# Density, density of states near the Fermi level and mean nearest-neighbour distance across crystals of space group P3m1

The table below holds calculated values of density, density of states near the Fermi level and mean nearest-neighbour distance for 12 crystals of space group P3m1. All of them come from rev-vdW-DF2 runs in CP2K 2026.2.

```
crystal     density (g/cm³)  DOS within 0.2 eV of the Fermi level (states/eV per atom)  mean nearest-neighbour distance (Å)
AlBPN                   2.8                                                      0.208                                 1.92
Al2In2AsN3              5.1                                                      0.102                                 2.10
GeSn5C4                 6.2                                                      0.146                                 2.27
TaWSe3S                 8.4                                                      0.425                                 2.54
Ge3Sn                   5.2                                                      0.095                                 2.56
ZrNbSnS6                4.3                                                      0.264                                 2.56
NbSnSe2S2               5.4                                                      0.557                                 2.62
TiMoTe2Se2              6.4                                                      0.359                                 2.64
PdTeSe                  7.5                                                      0.452                                 2.65
TaMoTe3S                7.7                                                      0.604                                 2.68
HfTaSnSe6               7.1                                                      0.297                                 2.68
AuBiTe2                 7.3                                                      0.282                                 2.87
```

Crystals with a higher density mostly have a higher density of states near the Fermi level as well. AuBiTe2 breaks the pattern relative to NbSnSe2S2. Its density is higher (7.3 g/cm³ against 5.4 g/cm³), and still its density of states near the Fermi level is lower (0.282 states/eV per atom against 0.557 states/eV per atom).